For 12 crystals of space group P-4m2, estimated Vickers hardness and volume per atom were computed with UPET at the PET-OMAD-S level and are collected below.

| crystal | estimated Vickers hardness (GPa) | volume per atom (Å³) |
|---|---|---|
| InAlSb2 | 3.63 | 31.72 |
| GaInSb2 | 3.43 | 31.51 |
| AlGa3Sb4 | 4.07 | 28.67 |
| Ge3Sn | 4.32 | 25.63 |
| Si5Sn3 | 4.78 | 24.99 |
| Si3Sn | 5.34 | 23.19 |
| GaAlAs2 | 5.52 | 22.84 |
| Ga3AlAs4 | 5.56 | 22.78 |
| Si7Ge8Sn | 6.16 | 22.02 |
| Al3InP4 | 5.66 | 21.59 |
| GaIn3As2N2 | 4.48 | 19.96 |
| Si7C | 8.93 | 17.24 |

With 31.72 Å³, the volume per atom of InAlSb2 is the largest in the set. At the other end, Si7C has 17.24 Å³. The data show a tendency for estimated Vickers hardness to be lower where volume per atom is larger. Compared with GaIn3As2N2, GaAlAs2 has a larger volume per atom (22.84 Å³ versus 19.96 Å³) and yet a higher estimated Vickers hardness (5.52 GPa versus 4.48 GPa). The 3 crystals that contain antimony have a mean volume per atom of 30.63 Å³, the others 22.25 Å³.